Net spin moment per atom and formation energy of crystals that contain zirconium

The data set contains 8 crystals that contain zirconium. For each, the net spin moment per atom and formation energy were calculated with PBEsol, using VASP.

```
crystal                net moment per atom (μB)  formation energy (eV/atom)
ZrTiFe2Pb2Bi2O12 (C2)                     0.500                     -1.8440
ZrVSe4 (P4/mmm)                           0.323                     -0.6883
ZrHfCoNi3Si4 (P2)                         0.084                     -0.8576
Zr2NbVO8 (Cmm2)                           0.167                     -3.0136
ZrHfCr4N6 (P3m1)                          0.773                     -0.9722
Zr2HfCrF12 (R-3m)                         0.192                     -3.2275
EuZrSO2 (P4/mmm)                          1.397                     -2.7225
ZrCuTeO6 (P4_2nm)                         0.111                     -1.7372
```

Within the table, the formation energy is highest for ZrVSe4, at -0.6883 eV/atom, and lowest for Zr2HfCrF12, at -3.2275 eV/atom. Within the present data, the formation energy gives little indication of the net spin moment per atom. Of the crystals listed, 4 contain oxygen. Their mean formation energy is -2.3293 eV/atom, against -1.4364 eV/atom for the remainder.

These calculations do not indicate which of the crystals can actually be made. Some of the entries exist only on paper.